Crystals of space group Amm2 that contain tin: volume per atom and formation energy

We calculated the volume per atom and formation energy for 12 crystals of space group Amm2 that contain tin, using PBEsol in SIESTA 5.4.2, and collected the results in the table that follows.

| crystal | volume per atom (Å³) | formation energy (eV/atom) |
|---|---|---|
| SnH5CI3N2 | 20.606 | -0.545 |
| In3Au2Pd2Sn | 19.495 | -0.331 |
| Cu4AgAu3Sn4 | 17.962 | -0.045 |
| Ni2Cu3AgSn2 | 14.045 | -0.001 |
| CuAg11Sn4 | 18.046 | -0.026 |
| Cu5AgSn2 | 14.646 | 0.025 |
| WSnO5 | 14.291 | -1.856 |
| Cu4Au3PdSn4 | 17.550 | -0.123 |
| Co2Cu3AgSn2 | 13.982 | 0.125 |
| NiCu4Au3Sn4 | 17.143 | -0.058 |
| In3Cu2Sn | 20.388 | 0.094 |
| Ba2Zr4SnPbO12 | 14.505 | -3.070 |

If you run down the column, SnH5CI3N2 has the largest volume per atom at 20.606 Å³, and Co2Cu3AgSn2 has the smallest at 13.982 Å³. Knowing the volume per atom of a crystal here doesn't tell you much about its formation energy, since the two aren't related in any obvious way.